# Crystals of three elements, calculated band gap and effective electron mass

This table holds calculated band gap and effective electron mass for 7 crystals of three elements. The calculations used LDA and were run in VASP 6.6.1. Structures were taken from an earlier relaxation with PBE. The atomic mass column is taken from the formula. It was not calculated.

\begin{tabular}{lrrrr}
\hline
crystal & structure & band gap (eV) & mean atomic mass (u) & electron mass (mₑ) \\
\hline
ZnCd4S5 & Imm2 & 0.9 & 67.53 & 0.10 \\
InCu7O4 & C2/m & 0.5 & 51.97 & 0.22 \\
ScInO3 & R32 & 2.7 & 41.55 & 0.34 \\
Al3GaO6 & Cm & 3.4 & 24.67 & 0.36 \\
Si2GeO6 & C222 & 4.3 & 24.98 & 0.54 \\
BaTiO3 & cubic perovskite & 1.6 & 46.64 & 0.57 \\
ZrGe2O6 & C222 & 3.7 & 36.94 & 0.88 \\
\hline
\end{tabular}

The mean atomic mass and the band gap tend to move in opposite directions in this table. ZnCd4S5 and InCu7O4 go against this tendency. ZnCd4S5 has the higher mean atomic mass of the two (67.53 u against 51.97 u). Yet its band gap is larger: 0.9 eV against 0.5 eV. For Si2GeO6 the band gap is 4.3 eV, the largest value here. For InCu7O4 it is 0.5 eV, the smallest value.